For 10 niobium interstitials, the maximum shift of a host atom and defect formation energy were calculated with MACE-MPA-0 using MACE 0.3.16, and the results are given in the following table.

```json
[
  {"crystal": "ZrNbO4", "crystal structure": "P-4m2", "defect": "Nb interstitial, −2.4% biaxial strain in the (001) plane, cell of 25 atoms", "max. shift of a host atom (Å)": 0.390, "defect formation energy (eV)": 5.8},
  {"crystal": "Nb5Se4", "crystal structure": "I4/m", "defect": "Nb interstitial, cell of 28 atoms", "max. shift of a host atom (Å)": 0.323, "defect formation energy (eV)": 3.9},
  {"crystal": "YNbGe2O8", "crystal structure": "I-4", "defect": "Nb interstitial, cell of 25 atoms", "max. shift of a host atom (Å)": 2.362, "defect formation energy (eV)": 2.1},
  {"crystal": "Y2TaNbO8", "crystal structure": "C2", "defect": "Nb interstitial, cell of 25 atoms", "max. shift of a host atom (Å)": 0.335, "defect formation energy (eV)": 4.0},
  {"crystal": "BaNb2PbO6", "crystal structure": "P4/mmm", "defect": "Nb interstitial, cell of 31 atoms", "max. shift of a host atom (Å)": 0.867, "defect formation energy (eV)": 3.4},
  {"crystal": "Sc2TaNbO8", "crystal structure": "P2", "defect": "Nb interstitial, cell of 25 atoms", "max. shift of a host atom (Å)": 0.236, "defect formation energy (eV)": 3.0},
  {"crystal": "NbGaC2", "crystal structure": "P6_3mc", "defect": "Nb interstitial, cell of 33 atoms", "max. shift of a host atom (Å)": 0.395, "defect formation energy (eV)": -0.9},
  {"crystal": "Nb2N", "crystal structure": "P-31m", "defect": "Nb interstitial, cell of 28 atoms", "max. shift of a host atom (Å)": 0.407, "defect formation energy (eV)": 7.7},
  {"crystal": "Nb10Si6C", "crystal structure": "P-31m", "defect": "Nb interstitial, cell of 35 atoms", "max. shift of a host atom (Å)": 0.312, "defect formation energy (eV)": 4.3},
  {"crystal": "NbMoGe4", "crystal structure": "Pmc2_1", "defect": "Nb interstitial, cell of 25 atoms", "max. shift of a host atom (Å)": 0.409, "defect formation energy (eV)": 3.5}
]
```

Within this table, the maximum shift of a host atom showed no consistent dependence on the defect formation energy.